Here we have 8 crystals of space group Immm that contain selenium, and for each one the table lists the transverse speed of sound and lattice parameter b, all calculated with r2SCAN in the unnamed code.

```
crystal	transverse speed of sound (km/s)	b (Å)
Al2Se3	3.10	5.215
Ge3Se2S	3.00	5.553
Sc2Se3	2.81	5.390
Mg2SnSe3	2.66	5.766
Y2Se3	2.37	5.665
Sn3Se2S	2.29	5.959
Lu2Se3	2.11	5.556
In2Se3	2.08	5.675
```

There's a trend here: go to a larger lattice parameter b and the transverse speed of sound tends to be lower. Take Mg2SnSe3 and Lu2Se3, though. The lattice parameter b of Mg2SnSe3 is larger, 5.766 Å to 5.556 Å, but its transverse speed of sound, at 2.66 km/s, is higher than the 2.11 km/s of Lu2Se3. Nothing in the table has a transverse speed of sound above that of Al2Se3, 3.10 km/s, or below that of In2Se3, 2.08 km/s. A pair worth pointing out is Ge3Se2S and Lu2Se3, whose lattice parameter b is nearly equal at 5.553 Å and 5.556 Å while their transverse speed of sound clearly isn't, at 3.00 km/s and 2.11 km/s.